### Table of lattice parameters a for crystals of space group P-4m2 that contain silver

Calculated values of lattice parameters a for 10 crystals of space group P-4m2 that contain silver follow. Method: PBE. Program: VASP. Mean atomic masses follow from the formulas, not from the calculations.

```
crystal      a (Å)  mean atomic mass (u)
Mg2CuAgAs2  4.0609                  61.6
LiNd2AgP4   3.8300                  65.9
LiNd2AgAs4  4.0151                  87.9
Na4Tl3Ag    5.2813                 101.6
LiNd2AgSb4  4.3930                 111.3
Ta2Ga3Ag3   4.5623                 111.8
La2CuAgSb4  4.4109                 117.0
La2GaAgSb4  4.4645                 117.8
Ta2GaAg5    4.6463                 121.4
LiNd2AgBi4  4.6008                 154.9
```

The mean atomic mass mostly follows the lattice parameter a, being higher in crystals whose lattice parameter a is larger. The tendency fails for Na4Tl3Ag compared with La2GaAgSb4: lattice parameter a 5.2813 Å against 4.4645 Å, yet mean atomic mass 101.6 u against 117.8 u, so its mean atomic mass is lower despite its larger lattice parameter a. The largest lattice parameter a belongs to Na4Tl3Ag (5.2813 Å), the smallest lattice parameter a to LiNd2AgP4 (3.8300 Å).